The following table gives density and mean nearest-neighbour distance for 7 crystals of two elements. These are calculated values, obtained with VASP at the rSCAN level.

\begin{tabular}{lrr}
\hline
crystal & density (g/cm³) & mean nearest-neighbour distance (Å) \\
\hline
YbH2 (Pnma) & 8.88 & 2.241 \\
YB12 (Fm-3m) & 3.48 & 1.797 \\
PtSn4 (Ccce) & 9.32 & 2.799 \\
CaC2 (I4/mmm) & 2.23 & 1.690 \\
Si3N4 (I-43d) & 3.50 & 1.741 \\
BaC2 (I4/mmm) & 3.84 & 1.837 \\
MgSe (NiAs type) & 4.20 & 2.733 \\
\hline
\end{tabular}

At the top of the range for density is PtSn4, with 9.32 g/cm³. At the bottom is CaC2, with 2.23 g/cm³. The data suggest that the density is generally higher for crystals with a larger mean nearest-neighbour distance. This does not hold for every pair. YB12 has the larger mean nearest-neighbour distance (1.797 Å against 1.741 Å for Si3N4), yet its density is lower: 3.48 g/cm³ against 3.50 g/cm³.